Crystals that contain chlorine and their minimum direct gaps

Below, the table shows the minimum direct gaps of 17 crystals that contain chlorine, as we calculate them with LDA in GPAW. For the geometry, we rely on a prior relaxation with PBE+D3(BJ). The column for mean atomic mass needs no calculation, since the formula alone determines it.

```
crystal	structure	minimum direct gap (eV)	mean atomic mass (u)
MgCl2	R-3m	5.2	32
Br2Cl3F3	Cm	1.6	40
CdCl2	Ibam	2.8	61
Zr2BrN2Cl	Pmm2	1.8	54
SeCl4	P2_12_12_1	2.2	44
CuSbCl4	C2/m	0.6	55
Cd2Hg2I5Cl3	Pmm2	1.0	114
Ti2AsPCl2	Pm	0.6	45
CaTiCl2O2	Pmm2	1.4	32
BeBrCl	Ima2	5.5	41
Cu2SiP2Cl2	Fmm2	0.7	41
Ga4N3Cl3	Cm	1.9	43
In2PCl	R3m	1.1	74
LiInNCl	R3m	1.0	43
CdCl2	R-3m	3.3	61
CdCl2	fluorite	2.1	61
TiCl4	P2/c	2.3	38
```

In this table, the mean atomic mass and the minimum direct gap show no clear relation. For the minimum direct gap, we find a mean of 0.8 eV among the 3 crystals that contain phosphorus and a mean of 2.3 eV among the others.